Worked example: minimum direct gaps of crystals of four elements

The minimum direct gaps of 12 crystals of four elements appear in the table that follows. They come from calculations with PBE+D3, carried out in CP2K 2026.2. It should be borne in mind that the atomic positions and cell shapes come from a prior relaxation with r2SCAN. The mean atomic mass is simply worked out from the formula, and so stands apart from the calculated values.

```
crystal     structure  mean atomic mass (u)  minimum direct gap (eV)
KCu2BN2        I4/mmm                  34.2                     0.73
K2TeOF4          Cmcm                  37.2                     4.83
KNa2BN2        I4/mmm                  20.7                     2.37
AlB3P2N2           Cm                  18.7                     0.95
Mg2ZnCdO4          Pm                  36.3                     1.20
Mg3Zn2CdO6       P31m                  34.3                     1.28
BaCaMg4P4        P2/m                  39.9                     1.52
Zn2Ge2AsP3         C2                  55.5                     1.08
Al2GaSb2As       Imm2                  73.7                     0.54
MgZnAl4O8          Cm                  23.3                     3.45
NaAlSi2O6        C2/c                  20.2                     5.57
BaSrCl2F2        Imma                  55.6                     5.66
```

No clear tendency links the mean atomic masses to the minimum direct gaps of these crystals.